Table of point defects in crystals that contain titanium with density of states near the Fermi level, change in volume per atom and distance to the site's neighbours

The following table holds density of states near the Fermi level, change in volume per atom and distance to the site's neighbours of 10 point defects in crystals that contain titanium, as computed with PBEsol in VASP.

| crystal | crystal structure | defect | DOS within 0.4 eV of the Fermi level (states/eV per atom) | change in volume (%) | mean distance to neighbours (Å) |
|---|---|---|---|---|---|
| Ti | P6/mmm | 5.56% Hf | 1.137 | 1.623 | 2.88 |
| TiZnPd2 | P4/mmm | 25% Mn | 0.687 | −0.954 | 2.72 |
| TiMoN | I4_1md | 25% Bi | 0.672 | 11.927 | 2.61 |
| TiAl2 | I4_1/amd | Hf-doped, cell of 24 atoms | 0.441 | 1.490 | 2.85 |
| Ti4CN3 | Pm-3m | 25% Nb | 0.368 | 3.406 | 2.14 |
| HfTiN2 | Pmmn | W-doped, cell of 32 atoms | 0.362 | 0.226 | 2.20 |
| ScTi3N4 | Cmmm | 6.25% C | 0.353 | 0.437 | 2.12 |
| TiTaN2 | P-6 | 11.1% Bi | 0.347 | 1.798 | 2.35 |
| Hf5TiN6 | P4/mmm | 20% Zr | 0.338 | 0.745 | 2.25 |
| Ba2TiNbO6 | P4/mmm | N-doped, cell of 40 atoms | 0.188 | 0.275 | 1.94 |

The table shows the density of states near the Fermi level mostly following the distance to the site's neighbours: larger distance to the site's neighbours, higher density of states near the Fermi level. TiTaN2 with 11.1% Bi and Ti4CN3 with 25% Nb do not fit the tendency. With the larger distance to the site's neighbours (2.35 Å against 2.14 Å), TiTaN2 with 11.1% Bi still has the lower density of states near the Fermi level (0.347 states/eV per atom against 0.368 states/eV per atom). Ti with 5.56% Hf has the highest density of states near the Fermi level in the table, at 1.137 states/eV per atom, and N-doped Ba2TiNbO6 the lowest, at 0.188 states/eV per atom. Ti with 5.56% Hf matches Hf-doped TiAl2 closely in distance to the site's neighbours (2.88 Å against 2.85 Å) but not in density of states near the Fermi level, where it has 1.137 states/eV per atom against 0.441 states/eV per atom.